**Computed band gap, elastic constant C33 and elastic constant C11 for a set of crystals that contain silver**

Using SIESTA at the LDA level, we have calculated the band gap, elastic constant C33 and elastic constant C11 of 6 crystals that contain silver. The results are collected in the table below.

```
crystal    structure  band gap (eV)  C33 (GPa)  C11 (GPa)
AlCd2AgS4      I-42m          1.453         84         92
AlAgTe2        I-42d          1.257         70         75
NaAgSe        P4/nmm          0.242         71         76
Ag3Pd          P-6m2          0.000        259        242
InAgSe2         R-3m          0.000        109        122
AlAg            R-3m          0.000        228        156
```

The band gap and the elastic constant C11 broadly move in opposite directions: where the former is larger, the latter is usually lower. AlCd2AgS4 and AlAgTe2 run counter to this tendency. The band gap of AlCd2AgS4 (1.453 eV) exceeds that of AlAgTe2 (1.257 eV), whereas the elastic constant C11 of AlCd2AgS4 (92 GPa) is higher than that of AlAgTe2 (75 GPa). Among the 3 crystals that contain aluminium, the mean band gap is 0.903 eV. The remaining crystals have a mean of 0.081 eV.

As is typical of LDA, the calculated band gaps are expected to lie below experimental values.